Results for crystals that contain lithium: band gaps

This table gives calculated values, not measured ones: the band gaps of 7 crystals that contain lithium, obtained with PBE in SIESTA. The crystal structures come from a prior relaxation with LDA. Unlike the other columns, the mean atomic mass requires no calculation beyond the formula.

```
crystal,mean atomic mass (u),band gap (eV)
Li2InFeO4 (I-4m2),31,0.00
LiTaO3 (R3c),47,3.81
NaLi3S2 (Fd-3m),18,3.35
LiNbO3 (R3c),30,3.43
Li3Sb (P6_3/mmc),36,0.31
Li2AgPd (Heusler),57,0.00
LiNbFeO4 (Imma),31,0.00
```

The band gap does not follow the mean atomic mass in any clear way here.